## Poisson's ratio, mean nearest-neighbour distance and density of states at the Fermi level calculated for crystals with the fcc structure

What follows is a table of 6 crystals with the fcc structure. The Poisson's ratio, mean nearest-neighbour distance and density of states at the Fermi level given for each were calculated in the unnamed code with r2SCAN.

```
crystal  Poisson's ratio  mean nearest-neighbour distance (Å)  DOS at the Fermi level (states/eV per atom)
Pd                0.3925                                 2.76                                         2.32
Pt                0.4049                                 2.79                                         1.94
Ru                0.2470                                 2.68                                         1.04
Ir                0.2388                                 2.72                                         0.90
Co                0.2804                                 2.49                                         0.62
Cu                0.3418                                 2.53                                         0.29
```

The mean nearest-neighbour distance spans a range from 2.49 Å for Co up to 2.79 Å for Pt. Crystals with a larger mean nearest-neighbour distance tend to have a higher density of states at the Fermi level as well, though the rule is not without exceptions. The tendency does not hold for Pt and Pd. Here the crystal with the larger mean nearest-neighbour distance, Pt (2.79 Å against 2.76 Å), has the lower density of states at the Fermi level: 1.94 states/eV per atom against 2.32 states/eV per atom.